## Crystals of space group Cm: minimum direct gap, formation energy and effective hole mass

Below are the minimum direct gap, formation energy and effective hole mass of 7 crystals of space group Cm. All values were calculated with PBE in GPAW.

```
crystal,minimum direct gap (eV),formation energy (eV/atom),hole mass (mₑ)
In2Sb2Te5Se,0.502,-0.204,0.4
LuTa2AlSe8,0.533,-0.778,0.5
MgZn2CdTe4,1.106,-0.558,0.2
Mg3ZnCd2Se3S3,1.648,-0.988,0.4
Sc2GaInS6,1.730,-1.202,0.8
Li4SiGeS6,2.429,-0.990,1.8
KScHg2F8,2.616,-2.452,3.1
```

Among these crystals, the formation energy is highest for In2Sb2Te5Se (-0.204 eV/atom) and lowest for KScHg2F8 (-2.452 eV/atom). The formation energy and the minimum direct gap tend to move in opposite directions: a higher formation energy usually goes with a smaller minimum direct gap. The tendency does not hold for MgZn2CdTe4 and LuTa2AlSe8. Although the formation energy of MgZn2CdTe4 is higher (-0.558 eV/atom against -0.778 eV/atom), its minimum direct gap is larger (1.106 eV against 0.533 eV). The 3 crystals that contain selenium have a mean formation energy of -0.657 eV/atom, while the others have one of -1.300 eV/atom.